### Films that contain lithium: calculated minimum direct gap, ionisation energy and electron affinity

Calculations with SCAN in VASP 6.6.1 provided the minimum direct gap, ionisation energy and electron affinity of 8 films that contain lithium, which are listed in the table below. The geometries had been optimized with PBEsol prior to the calculations reported here.

| crystal | crystal structure | film | minimum direct gap (eV) | ionisation energy (eV) | electron affinity (eV) |
|---|---|---|---|---|---|
| LiBr(001) | rock salt | 16.2 Å | 5.8 | 6.9 | 1.07 |
| LiIO3(10-10) | P6_3 | 14.0 Å | 4.0 | 6.8 | 2.83 |
| LiBiTeSe(100) | Pmn2_1 | 4.5 Å | 1.4 | 5.0 | 3.66 |
| NaLiSb2Se4(010) | Cm | 14.3 Å | 0.4 | 4.9 | 4.54 |
| LiBeAs(100) | P4/nmm | 3.7 Å | 1.8 | 4.1 | 2.28 |
| LiMgN(101) | – | 12 Å, Li at the surface | 1.6 | 3.3 | 1.77 |
| Li3Mg4AgN4(101) | – | 12 Å, Ag at the surface | 0.3 | 3.2 | 2.89 |
| Li3Bi(0001) | P6_3/mmc | 16.9 Å | 1.2 | 3.1 | 2.24 |

With 5.8 eV, the minimum direct gap of LiBr(001) is the largest in the table. That of Li3Mg4AgN4(101), 0.3 eV, is the smallest. Crystals with a larger minimum direct gap tend to have a higher ionisation energy as well. One counterexample is LiBeAs(100), whose minimum direct gap of 1.8 eV is larger than that of LiBiTeSe(100) (1.4 eV). Its ionisation energy of 4.1 eV is nevertheless lower than the 5.0 eV found for LiBiTeSe(100). A further exception is LiMgN(101) against NaLiSb2Se4(010): its minimum direct gap is larger (1.6 eV against 0.4 eV), yet its ionisation energy is lower (3.3 eV against 4.9 eV).